The table lists 14 crystals that contain nickel. For each, it gives the longitudinal speed of sound, minimum optical phonon frequency, shear modulus and transverse speed of sound. All values were calculated with PET-OMat-S in UPET 0.3.1.

```json
[
  {"crystal": "Ca2NiH4", "structure": "Cmmm", "longitudinal speed of sound (km/s)": 5.376, "min. optical phonon at Γ (cm⁻¹)": -275.56, "shear modulus (GPa)": 27.3, "transverse speed of sound (km/s)": 3.18},
  {"crystal": "CoNiMo2Si8", "structure": "P2/m", "longitudinal speed of sound (km/s)": 6.966, "min. optical phonon at Γ (cm⁻¹)": -67.54, "shear modulus (GPa)": 69.3, "transverse speed of sound (km/s)": 3.68},
  {"crystal": "NiCu5Sn2", "structure": "Pmm2", "longitudinal speed of sound (km/s)": 4.312, "min. optical phonon at Γ (cm⁻¹)": 76.71, "shear modulus (GPa)": 40.0, "transverse speed of sound (km/s)": 2.10},
  {"crystal": "Ni2RuSi6", "structure": "I4/mmm", "longitudinal speed of sound (km/s)": 6.292, "min. optical phonon at Γ (cm⁻¹)": 95.39, "shear modulus (GPa)": 36.1, "transverse speed of sound (km/s)": 2.65},
  {"crystal": "NiMoO4", "structure": "Cmcm", "longitudinal speed of sound (km/s)": 5.098, "min. optical phonon at Γ (cm⁻¹)": 104.27, "shear modulus (GPa)": 40.5, "transverse speed of sound (km/s)": 2.97},
  {"crystal": "Ni3Pd2", "structure": "C2/m", "longitudinal speed of sound (km/s)": 5.096, "min. optical phonon at Γ (cm⁻¹)": 104.40, "shear modulus (GPa)": 61.4, "transverse speed of sound (km/s)": 2.46},
  {"crystal": "Mg2Co3Ni3C2", "structure": "P-4m2", "longitudinal speed of sound (km/s)": 6.672, "min. optical phonon at Γ (cm⁻¹)": 110.29, "shear modulus (GPa)": 80.3, "transverse speed of sound (km/s)": 3.51},
  {"crystal": "AlCoNiPt", "structure": "Pmm2", "longitudinal speed of sound (km/s)": 5.001, "min. optical phonon at Γ (cm⁻¹)": 125.48, "shear modulus (GPa)": 72.8, "transverse speed of sound (km/s)": 2.56},
  {"crystal": "AlNiPt", "structure": "I4mm", "longitudinal speed of sound (km/s)": 4.753, "min. optical phonon at Γ (cm⁻¹)": 126.08, "shear modulus (GPa)": 62.9, "transverse speed of sound (km/s)": 2.31},
  {"crystal": "AlCoNiIr", "structure": "Pmmm", "longitudinal speed of sound (km/s)": 5.170, "min. optical phonon at Γ (cm⁻¹)": 131.03, "shear modulus (GPa)": 74.4, "transverse speed of sound (km/s)": 2.57},
  {"crystal": "Fe5Ni", "structure": "C2/m", "longitudinal speed of sound (km/s)": 5.454, "min. optical phonon at Γ (cm⁻¹)": 146.45, "shear modulus (GPa)": 66.1, "transverse speed of sound (km/s)": 2.86},
  {"crystal": "Fe2Ni", "structure": "Cmcm", "longitudinal speed of sound (km/s)": 5.215, "min. optical phonon at Γ (cm⁻¹)": 150.70, "shear modulus (GPa)": 52.2, "transverse speed of sound (km/s)": 2.52},
  {"crystal": "FeNiSi2", "structure": "P2_1", "longitudinal speed of sound (km/s)": 7.413, "min. optical phonon at Γ (cm⁻¹)": 173.40, "shear modulus (GPa)": 109.8, "transverse speed of sound (km/s)": 4.14},
  {"crystal": "CrNiP2", "structure": "P-3m1", "longitudinal speed of sound (km/s)": 6.672, "min. optical phonon at Γ (cm⁻¹)": 183.16, "shear modulus (GPa)": 71.0, "transverse speed of sound (km/s)": 3.53}
]
```

Among these crystals, FeNiSi2 has the highest transverse speed of sound. NiCu5Sn2 has the lowest one. There is a trend here. Where the transverse speed of sound is higher, the longitudinal speed of sound is mostly higher as well. Ca2NiH4 and Ni2RuSi6 break this trend. Ca2NiH4 has the higher transverse speed of sound of the two, 3.18 km/s against 2.65 km/s. Yet its longitudinal speed of sound is lower: 5.376 km/s against 6.292 km/s. The mean transverse speed of sound is 3.49 km/s for the 3 crystals that contain silicon. It is 2.78 km/s for the remaining ones.

This table has a convention worth knowing. Imaginary frequencies appear as negative values. When one shows up, the structure is not stable in this form. A calculated result says nothing about synthesis. Some of these crystals have only been predicted.